Worked example: density of states near the Fermi level, work function and mean nearest-neighbour distance of films that contain tungsten

For this exercise we calculated the density of states near the Fermi level, work function and mean nearest-neighbour distance of 9 films that contain tungsten with PBEsol, using Quantum ESPRESSO 7.5, and collected the results in the table.

| crystal | crystal structure | film | DOS within 0.2 eV of the Fermi level (states/eV per atom) | work function (eV) | mean nearest-neighbour distance (Å) |
|---|---|---|---|---|---|
| TaWN2(100) | Pmn2_1 | 7.6 Å | 0.40 | 3.85 | 1.97 |
| Nb3W3S2O10(100) | – | 10 Å, S at the surface | 0.52 | 4.87 | 2.04 |
| ZrTi2WC4(11-20) | R-3m | 4.7 Å | 0.53 | 3.98 | 2.11 |
| HfWN2(11-20) | P-6m2 | 8.8 Å | 0.46 | 4.26 | 2.11 |
| Ta3WC2(10-10) | – | 11 Å, W at the surface | 0.57 | 4.08 | 2.13 |
| TiWAsP(010) | Imm2 | 5.0 Å | 0.65 | 4.45 | 2.41 |
| NbW(010) | Cmme | 4.5 Å | 1.24 | 4.59 | 2.65 |
| W2Mo(001) | Fmmm | 6.7 Å | 0.90 | 4.97 | 2.66 |
| TiTaW2(010) | – | 9 Å, Ti at the surface | 1.28 | 4.66 | 2.68 |

In most cases, the crystal with the larger mean nearest-neighbour distance also has the higher density of states near the Fermi level. A counterexample is found in HfWN2(11-20) and Nb3W3S2O10(100): 2.11 Å against 2.04 Å in mean nearest-neighbour distance, so HfWN2(11-20) has the larger mean nearest-neighbour distance, but 0.46 states/eV per atom against 0.52 states/eV per atom in density of states near the Fermi level, so its density of states near the Fermi level is lower.